**Antimony-doped crystals: change in volume per atom, distance to the site's neighbours and substitution energy**

We report change in volume per atom, distance to the site's neighbours and substitution energy of 11 antimony-doped crystals, all computed with r2SCAN+D3(BJ)-ATM using the unnamed plane-wave code.

```json
[
  {"crystal": "SiO2", "crystal structure": "P4_2/mnm", "defect": "Sb-doped, cell of 24 atoms", "change in volume (%)": 8.9, "mean distance to neighbours (Å)": 2.0267, "substitution energy (eV)": 8.38},
  {"crystal": "ZrO2", "crystal structure": "P2_1/c", "defect": "Sb-doped, cell of 48 atoms", "change in volume (%)": 0.6, "mean distance to neighbours (Å)": 2.2041, "substitution energy (eV)": 8.06},
  {"crystal": "Sr3Ti2O7", "crystal structure": "I4/mmm", "defect": "Sb-doped, cell of 48 atoms", "change in volume (%)": 1.1, "mean distance to neighbours (Å)": 1.9569, "substitution energy (eV)": 6.54},
  {"crystal": "SiC", "crystal structure": "P6_3mc", "defect": "Sb-doped, cell of 32 atoms", "change in volume (%)": 3.0, "mean distance to neighbours (Å)": 2.0562, "substitution energy (eV)": 5.18},
  {"crystal": "WSi2", "crystal structure": "P6_222", "defect": "Sb-doped, cell of 27 atoms", "change in volume (%)": 3.0, "mean distance to neighbours (Å)": 2.7108, "substitution energy (eV)": 3.57},
  {"crystal": "GaS", "crystal structure": "P6_3/mmc", "defect": "Sb-doped, cell of 32 atoms", "change in volume (%)": 2.3, "mean distance to neighbours (Å)": 2.6098, "substitution energy (eV)": 2.98},
  {"crystal": "TiTe2", "crystal structure": "CdI2 type", "defect": "Sb-doped, cell of 27 atoms", "change in volume (%)": 3.1, "mean distance to neighbours (Å)": 2.9331, "substitution energy (eV)": 2.79},
  {"crystal": "BP", "crystal structure": "wurtzite", "defect": "Sb-doped, cell of 72 atoms", "change in volume (%)": 1.3, "mean distance to neighbours (Å)": 2.1545, "substitution energy (eV)": 2.65},
  {"crystal": "Sc4C3", "crystal structure": "I-43d", "defect": "Sb-doped, cell of 28 atoms", "change in volume (%)": 8.6, "mean distance to neighbours (Å)": 2.6364, "substitution energy (eV)": 2.60},
  {"crystal": "Zn3Cd2Te2S3", "crystal structure": "R3m", "defect": "Sb-doped, cell of 40 atoms", "change in volume (%)": -0.3, "mean distance to neighbours (Å)": 2.6166, "substitution energy (eV)": 1.52},
  {"crystal": "In6As5P", "crystal structure": "P3m1", "defect": "Sb-doped, cell of 48 atoms", "change in volume (%)": 0.9, "mean distance to neighbours (Å)": 2.7535, "substitution energy (eV)": 0.55}
]
```

- A higher substitution energy tends to go with a smaller distance to the site's neighbours.
- Sb-doped WSi2 and Sb-doped BP run against this trend. The substitution energy of Sb-doped WSi2 is higher (3.57 eV against 2.65 eV), but its distance to the site's neighbours is larger (2.7108 Å against 2.1545 Å).
- Extremes of distance to the site's neighbours: Sb-doped TiTe2 at 2.9331 Å and Sb-doped Sr3Ti2O7 at 1.9569 Å.

All defects are neutral. Their energies are for atom exchange with the pure elements.